This table collects calculated minimum direct gap and electronic permittivity for 9 crystals of four elements, obtained with LDA as implemented in VASP. The crystal structures were relaxed with r2SCAN before these calculations.

| crystal | structure | minimum direct gap (eV) | electronic relative permittivity |
|---|---|---|---|
| Ba2TaAsO6 | Fm-3m | 2.28 | 6.2 |
| Mg2TaAlO6 | Fm-3m | 1.56 | 4.5 |
| Sr2CdSe2F2 | P-4m2 | 1.68 | 5.1 |
| Ca2TaAlO6 | Fm-3m | 3.49 | 4.4 |
| Sr2HfGeO6 | Fm-3m | 4.52 | 4.3 |
| Sr2TaAlO6 | Fm-3m | 3.55 | 4.4 |
| BeCdSeS | Pmm2 | 1.37 | 6.6 |
| K2TaNbO6 | Fm-3m | 1.69 | 6.2 |
| Ba2TaAlO6 | Fm-3m | 3.56 | 4.7 |

Of all entries, BeCdSeS has the highest electronic permittivity (6.6) and Sr2HfGeO6 the lowest (4.3). Crystals with a larger minimum direct gap mostly have a lower electronic permittivity.

For Ba2TaAsO6 and Mg2TaAlO6, the tendency is reversed. Although Ba2TaAsO6 has the larger minimum direct gap (2.28 eV against 1.56 eV), its electronic permittivity of 6.2 is higher than that of Mg2TaAlO6, 4.5. With almost equal minimum direct gap, 1.68 eV for Sr2CdSe2F2 and 1.69 eV for K2TaNbO6, the two differ clearly in electronic permittivity: 5.1 against 6.2. The electronic permittivity shows no steady trend along Mg2TaAlO6 4.5, Ca2TaAlO6 4.4, Sr2TaAlO6 4.4, Ba2TaAlO6 4.7, where a single element is replaced by the next one down its group.